The 9 crystals of space group P-1 in the following table are characterised by their lattice parameter b and density, each value being the result of a calculation with rev-vdW-DF2 in Quantum ESPRESSO.

| crystal | b (Å) | density (g/cm³) |
|---|---|---|
| GePb5O8 | 5.54 | 8.94 |
| SiPb5O8 | 5.43 | 8.93 |
| SnPb5O8 | 5.87 | 8.33 |
| PdPtSe2S2 | 5.71 | 6.87 |
| Hf4TiSnS12 | 6.87 | 5.33 |
| NbS3 | 6.76 | 4.10 |
| SbI3Cl8 | 7.10 | 3.45 |
| PBr2 | 6.71 | 3.44 |
| PCl2 | 6.32 | 2.09 |

Among these crystals the density is highest for GePb5O8, at 8.94 g/cm³, and lowest for PCl2, at 2.09 g/cm³. The density and the lattice parameter b tend to run in opposite directions: where the density is higher, the lattice parameter b is mostly smaller.

A departure from this tendency is seen for Hf4TiSnS12 and PCl2. Of the two, Hf4TiSnS12 has the higher density, 5.33 g/cm³ compared with 2.09 g/cm³, whereas its lattice parameter b, 6.87 Å, is larger than the 6.32 Å of PCl2. Where a single element is replaced by the next one down its group, the density goes up at some steps and down at others, as the series SiPb5O8 8.93 g/cm³, GePb5O8 8.94 g/cm³, SnPb5O8 8.33 g/cm³ shows. Among the 3 crystals that contain lead, the density is 8.73 g/cm³ on average, while the remaining crystals give a mean of 4.21 g/cm³.